This brief covers 6 crystals of space group I-42m that contain sulfur. For each, it gives effective electron mass and lattice parameter a. The values come from LDA calculations run in CP2K 2026.2.

| crystal | electron mass (mₑ) | a (Å) |
|---|---|---|
| Zn2AlAgS4 | 0.180 | 5.42 |
| Zn2GaAgS4 | 0.145 | 5.45 |
| Mg2ZnCdS4 | 0.187 | 5.63 |
| Zn4TeSe2S | 0.102 | 5.63 |
| Mg2AlAgS4 | 0.220 | 5.64 |
| GaCd2AgS4 | 0.105 | 5.70 |

At the top of the lattice parameter a range is GaCd2AgS4, with 5.70 Å. At the bottom is Zn2AlAgS4, with 5.42 Å. In this set, the effective electron mass does not follow the lattice parameter a in any clear way.